# Table of surface energy and mean nearest-neighbour distance for films with (100) faces

The table below lists the surface energy and mean nearest-neighbour distance I have calculated so far for 10 films with (100) faces, using PET-OMat-S in UPET.

```
crystal        crystal structure    film  surface energy (J/m²)  mean nearest-neighbour distance (Å)
Cd2SeS(100)               P4/nmm   4.0 Å                   0.29                               2.5688
MgCdSe2(100)              Pmn2_1   8.5 Å                   0.35                               2.5704
GaInAs2(100)              Pmn2_1  16.5 Å                   0.38                               2.5284
Si2GeC(100)               Pmn2_1   8.4 Å                   0.60                               2.0045
ThSbTe(100)               P4/nmm   6.6 Å                   0.77                               3.1666
In2O3(100)                  Pbcn  11.9 Å                   1.00                               2.1408
CaCo2P2(100)              I4/mmm   5.8 Å                   1.24                               2.3062
NiPtSiGe(100)             Pmn2_1   7.0 Å                   1.27                               2.3438
ScNbSi2(100)              Pmn2_1   5.5 Å                   1.64                               2.5284
W2Mo(100)                   C2/m  19.1 Å                   3.53                               2.7038
```

Among these results, Cd2SeS(100) has the lowest surface energy (0.29 J/m²) and W2Mo(100) the highest surface energy (3.53 J/m²). In this table, the surface energy and the mean nearest-neighbour distance show no clear connection.